Band gap and effective hole mass of crystals of space group P4/nmm

Below are band gap and effective hole mass of 7 crystals of space group P4/nmm. All values were calculated with GLLB-SC in GPAW. Before these calculations, each structure was relaxed with r2SCAN.

| crystal | band gap (eV) | hole mass (mₑ) |
|---|---|---|
| BaClF | 9.505 | 1.937 |
| PbClF | 5.903 | 1.094 |
| BaHI | 5.060 | 0.768 |
| PbBrCl | 4.561 | 0.767 |
| GeClF | 4.262 | 0.868 |
| PbHCl | 3.202 | 0.482 |
| ZrSO | 1.840 | 0.541 |

Crystals with a larger effective hole mass mostly have a larger band gap as well. An exception: GeClF has a larger effective hole mass than BaHI (0.868 mₑ against 0.768 mₑ), while its band gap is smaller (4.262 eV against 5.060 eV). BaClF has the largest band gap in the table, 9.505 eV, and ZrSO the smallest, 1.840 eV.